Below are calculated values for 8 crystals that contain scandium. The table gives the maximum zone-centre phonon frequency without LO shift, volume per atom and density, computed with PET-OMat-S in UPET 0.3.1.

```
crystal       structure  max. phonon at Γ, no LO shift (cm⁻¹)  volume per atom (Å³)  density (g/cm³)
YSc2GaN4          I-4m2                                   577                 12.13            5.212
Mg4Sc2NbVSb4       C222                                   316                 21.63            5.232
Sc4AlIn2N7          R3m                                   637                 11.52            5.504
Sc3V3Bi2           Amm2                                   255                 20.36            7.192
Sc2AlGa3N6         P2/m                                   692                 10.23            5.547
Sc2Al3InN6           Cm                                   719                 10.34            4.948
GdScIr4           F-43m                                   227                 17.65           15.228
Y3Sc2BN6           P3m1                                   646                 12.07            5.178
```

The density and the maximum zone-centre phonon frequency without LO shift tend to move in opposite directions. A higher density usually comes with a lower maximum zone-centre phonon frequency without LO shift. An exception to the trend: Sc2AlGa3N6 has a higher density than YSc2GaN4 (5.547 g/cm³ against 5.212 g/cm³), but a higher maximum zone-centre phonon frequency without LO shift (692 cm⁻¹ against 577 cm⁻¹).